This table contains 7 crystals that contain copper. Their volume per atom and density were not taken from experiment but calculated with PET-OMat-S in UPET 0.3.1. The column for the mean atomic mass is derived from the chemical formula of each crystal.

| crystal | structure | volume per atom (Å³) | density (g/cm³) | mean atomic mass (u) |
|---|---|---|---|---|
| AlCu2 | Cmcm | 12.61 | 6.8 | 51.36 |
| Al3Ni2Cu3 | P-6m2 | 13.19 | 6.1 | 48.62 |
| Mg2CdCuO4 | Pm | 13.23 | 4.5 | 36.07 |
| Cu2PdSn | Heusler | 15.14 | 9.7 | 88.06 |
| Al4CuRu | P4/mmm | 16.64 | 4.5 | 45.42 |
| In4CuAu | P4/mmm | 23.25 | 8.6 | 119.97 |
| GaCd2CuSe4 | I-42m | 26.06 | 5.4 | 84.25 |

- In general, a higher density goes with a higher mean atomic mass in this table, although the relation does not hold for every pair.
- Against this tendency, the mean atomic mass of AlCu2 (51.36 u) is lower than that of GaCd2CuSe4 (84.25 u), even though the density of AlCu2 (6.8 g/cm³) is higher than that of GaCd2CuSe4 (5.4 g/cm³).
- For GaCd2CuSe4, the mean atomic mass is higher than for AlCu2, yet the density is lower. This follows from the larger volume per atom of GaCd2CuSe4, 26.06 Å³ compared with 12.61 Å³.